Below are calculated density of states near the Fermi level and work function for 8 films with (100) faces that contain oxygen. The values come from LDA calculations run in GPAW 26.7.0. Before these calculations, all structures were relaxed with PBEsol.

| crystal | crystal structure | film | DOS within 0.2 eV of the Fermi level (states/eV per atom) | work function (eV) |
|---|---|---|---|---|
| Ru2SO3(100) | – | 9 Å, S at the surface | 0.694 | 5.651 |
| MoSiO4(100) | Cmmm | 12.7 Å | 0.183 | 6.122 |
| RhO2(100) | rutile | 11.2 Å | 0.833 | 6.777 |
| TiWO4(100) | I-4m2 | 3.9 Å | 0.507 | 4.534 |
| TiIrO4(100) | Cmmm | 6.4 Å | 0.483 | 6.074 |
| Ru2SeO3(100) | – | 9 Å, Se at the surface | 0.623 | 5.249 |
| RuO2(100) | – | 9 Å, O at the surface | 0.558 | 5.957 |
| MgCu2O3(100) | Pmmn | 6.0 Å | 0.760 | 4.739 |

In this set, knowing the density of states near the Fermi level gives no useful indication of the work function.